Ionisation energy, in-plane Young's modulus and mean nearest-neighbour distance of single layers

The table lists 8 single layers. For each crystal it gives the ionisation energy, in-plane Young's modulus and mean nearest-neighbour distance. All values were calculated with r2SCAN in VASP.

| crystal | ionisation energy (eV) | in-plane Young's modulus (N/m) | mean nearest-neighbour distance (Å) |
|---|---|---|---|
| InTe | 5.7 | 45 | 2.823 |
| PbS | 4.6 | 53 | 2.660 |
| PdTe2 | 5.3 | 39 | 2.607 |
| PdS2 | 5.7 | 66 | 2.166 |
| SnO2 | 8.7 | 135 | 2.096 |
| As | 5.7 | 59 | 2.479 |
| In2Ge2S5 | 6.1 | 62 | 2.613 |
| BSb | 4.7 | 93 | 2.148 |

Crystals with a higher in-plane Young's modulus mostly have a smaller mean nearest-neighbour distance. This is a tendency, not a strict rule. An exception: PbS has an in-plane Young's modulus of 53 N/m, above the 39 N/m of PdTe2. Its mean nearest-neighbour distance, 2.660 Å, is larger than the 2.607 Å of PdTe2. Of all crystals here, InTe has the largest mean nearest-neighbour distance. Its value is 2.823 Å. The smallest mean nearest-neighbour distance is that of SnO2, at 2.096 Å.